Volume per atom, density and formation energy of crystals of space group Cm

The following table contains calculated values of the volume per atom, density and formation energy for 16 crystals of space group Cm. The calculations were carried out in the unnamed code with PBEsol. The mean atomic mass in the table is not a result of the calculations but follows from the formula.

| crystal | mean atomic mass (u) | volume per atom (Å³) | density (g/cm³) | formation energy (eV/atom) |
|---|---|---|---|---|
| TaCo3Cu2 | 80.8 | 11.79 | 11.379 | 0.0819 |
| Si12Ge3Sn | 42.1 | 21.27 | 3.287 | 0.0401 |
| Si2Ge | 42.9 | 20.85 | 3.419 | 0.0095 |
| ZrSi2Ge3 | 60.9 | 20.18 | 5.010 | −0.0290 |
| In5Bi2AsP2 | 112.9 | 30.39 | 6.169 | −0.0539 |
| B2AsN | 27.6 | 9.30 | 4.935 | −0.1845 |
| AlGa3In2As6 | 76.3 | 24.44 | 5.182 | −0.2644 |
| Al3GaInBP6 | 38.5 | 19.46 | 3.286 | −0.3284 |
| Ga6AsN5 | 46.9 | 12.92 | 6.033 | −0.3428 |
| GaAlAs2 | 61.6 | 22.75 | 4.498 | −0.3732 |
| MgZnHgTe3 | 112.2 | 31.83 | 5.852 | −0.4322 |
| Ta2As3P | 102.9 | 17.17 | 9.957 | −0.5729 |
| ZnCd3Hg2O6 | 75.0 | 14.16 | 8.790 | −0.8702 |
| Ti3CrAlN5 | 29.3 | 8.90 | 5.462 | −1.4964 |
| Al3GaO6 | 24.7 | 9.75 | 4.201 | −2.7639 |
| Gd2AlGaO6 | 50.7 | 12.85 | 6.552 | −2.7860 |

The lowest density is obtained for Al3GaInBP6, with 3.286 g/cm³, and the highest for TaCo3Cu2, with 11.379 g/cm³. A higher mean atomic mass tends to go with a higher density in this table.

This does not hold for AlGa3In2As6 and Gd2AlGaO6. The mean atomic mass of AlGa3In2As6 is higher (76.3 u against 50.7 u), but its density is lower (5.182 g/cm³ against 6.552 g/cm³). AlGa3In2As6 is the less dense of the two although its atoms are heavier. This is explained by the larger volume per atom of AlGa3In2As6, 24.44 Å³ against 12.85 Å³ for Gd2AlGaO6. Since density is the mean atomic mass divided by the volume per atom, the larger volume outweighs the larger mass. GaAlAs2 and Ti3CrAlN5 constitute a further counterexample. The higher mean atomic mass is obtained for GaAlAs2, at 61.6 u compared with 29.3 u for Ti3CrAlN5. Nevertheless, the density of GaAlAs2 (4.498 g/cm³) is lower than the 5.462 g/cm³ calculated for Ti3CrAlN5. Of the two crystals, GaAlAs2 has the heavier atoms and is nevertheless the less dense. The cause is the volume per atom, 22.75 Å³ for GaAlAs2 and 8.90 Å³ for Ti3CrAlN5, which enters the density directly as the denominator of mass over volume per atom.